# Computed distance to the site's neighbours and change in volume per atom for a set of arsenic-doped crystals that contain sulfur

The distance to the site's neighbours and change in volume per atom given below for 9 arsenic-doped crystals that contain sulfur were obtained from PBEsol calculations performed with VASP.

| crystal | crystal structure | defect | mean distance to neighbours (Å) | change in volume (%) |
|---|---|---|---|---|
| Pb4SeS3 | R-3m | As-doped, cell of 32 atoms | 2.9495 | -0.940 |
| Cd3Se2S | P-3m1 | As-doped, cell of 24 atoms | 2.7518 | 0.856 |
| TiSn3S8 | R-3m | As-doped, cell of 24 atoms | 2.7245 | 1.573 |
| MgCdSeS | R3m | As-doped, cell of 28 atoms | 2.6132 | 1.170 |
| CdHgTeS | P3m1 | As-doped, cell of 32 atoms | 2.5572 | 0.312 |
| Al2CuS2O2 | Imma | As-doped, cell of 28 atoms | 2.4441 | 1.140 |
| CrCuS2 | R3m | As-doped, cell of 28 atoms | 2.3655 | 0.674 |
| Li2Fe2CS | P4mm | As-doped, cell of 24 atoms | 2.3098 | 6.107 |
| TlPbPS4 | Pnma | As-doped, cell of 28 atoms | 2.1785 | 0.744 |

The change in volume per atom ranges from -0.940 % for As-doped Pb4SeS3 to 6.107 % for As-doped Li2Fe2CS. The distance to the site's neighbours and the change in volume per atom do not appear to be correlated in any obvious way for these crystals.